Using PBEsol in the unnamed plane-wave code, the degree of spin polarisation near the Fermi level and volume per atom were calculated for 10 crystals of space group P6_3/mmc, and the results are tabulated below.

```
crystal,degree of spin polarisation (%),volume per atom (Å³)
MnNiSi,7.54,11.10
MgTi2,9.81,17.82
Mn3Ga,62.27,11.34
DyZnTl,71.61,22.62
MnNiSn,34.64,14.36
MnNiGe,10.81,11.97
Fe2Si,38.25,10.82
MnCoSn,18.16,14.00
Nb2VC,4.47,13.90
LiTi2,3.73,15.78
```

The highest degree of spin polarisation near the Fermi level belongs to DyZnTl and the lowest degree of spin polarisation near the Fermi level to LiTi2. No clear link between the volume per atom and the degree of spin polarisation near the Fermi level appears in these data.